For 6 crystals that contain phosphorus, the shear modulus, lattice thermal conductivity at 300 K and mean nearest-neighbour distance were obtained from PBEsol calculations carried out in GPAW, and the results are compiled below.

```
crystal,structure,shear modulus (GPa),lattice thermal conductivity at 300 K (W/(m K)),mean nearest-neighbour distance (Å)
Ca2PCl,R-3m,23.69,2.4,2.85
Ca3PCl3,Pm-3m,28.88,4.0,2.81
CaMg2P2,P-3m1,43.40,7.5,2.64
InP,wurtzite,32.18,57.4,2.54
Al4Sb2AsP,I-42m,34.48,28.8,2.48
LiZnP,half-Heusler,55.13,10.4,2.46
```

In most cases, the shear modulus is lower where the mean nearest-neighbour distance is larger. An exception is provided by CaMg2P2 and InP: CaMg2P2 has the larger mean nearest-neighbour distance (2.64 Å against 2.54 Å), yet its shear modulus is higher (43.40 GPa against 32.18 GPa).